Comparing longitudinal speed of sound, Debye temperature and lattice parameter a across crystals of space group Fm-3m that contain gold

I calculated the longitudinal speed of sound, Debye temperature and lattice parameter a of 7 crystals of space group Fm-3m that contain gold with EAM. The program used was LAMMPS 22 Jul 2025. The results are collected in the table.

| crystal | longitudinal speed of sound (km/s) | elastic Debye temperature (K) | a (Å) |
|---|---|---|---|
| CuAu7 | 3.4 | 177.14 | 8.0621 |
| NiAu7 | 3.4 | 179.74 | 8.0525 |
| FeAu7 | 3.5 | 193.64 | 5.6815 |
| Cu6AuPd | 3.7 | 225.35 | 7.4491 |
| Cu7Au | 3.7 | 229.30 | 7.3692 |
| Ti6AgAu | 4.6 | 265.46 | 8.3236 |
| Ni7Au | 4.9 | 372.31 | 7.1937 |

Ti6AgAu has a lattice parameter a of 8.3236 Å. This is the largest lattice parameter a in the table. FeAu7 has the smallest lattice parameter a, at 5.6815 Å. I could not find a clear trend between the Debye temperature and the lattice parameter a in this table.